## Minimum optical phonon frequency, c-axis lattice thermal conductivity at 300 K, band gap and maximum zone-centre phonon frequency without LO shift of crystals of space group R3m that contain nitrogen

We calculate the minimum optical phonon frequency, c-axis lattice thermal conductivity at 300 K, band gap and maximum zone-centre phonon frequency without LO shift of 8 crystals of space group R3m that contain nitrogen with PBEsol, running the unnamed code, and collect the results in this table.

```
crystal    min. optical phonon at Γ (cm⁻¹)  c-axis lattice thermal conductivity at 300 K (W/(m K))  band gap (eV)  max. phonon at Γ, no LO shift (cm⁻¹)
AlN                                 136.23                                                  158.42          3.712                                   844
Sc3AlInN5                           101.74                                                    6.93          0.837                                   680
GaN                                  87.02                                                  131.56          1.766                                   703
HfGe2N4                              86.65                                                    4.56          1.037                                   867
AlGaIn2N4                            64.71                                                   44.49          0.487                                   763
Ga3In2N5                             57.69                                                   29.57          0.183                                   698
InN                                  52.42                                                   66.78          0.000                                   573
Ga2In5N7                             40.91                                                   34.77          0.000                                   664
```

The band gap falls steadily as one element moves down its group: AlN 3.712 eV, GaN 1.766 eV, InN 0.000 eV. The minimum optical phonon frequency and the band gap tend to rise together: a higher minimum optical phonon frequency usually comes with a larger band gap. Sc3AlInN5 breaks the pattern relative to GaN. Its minimum optical phonon frequency is higher (101.74 cm⁻¹ against 87.02 cm⁻¹), while its band gap is smaller (0.837 eV against 1.766 eV). The 5 crystals that contain indium have a mean band gap of 0.301 eV. The others average 2.172 eV.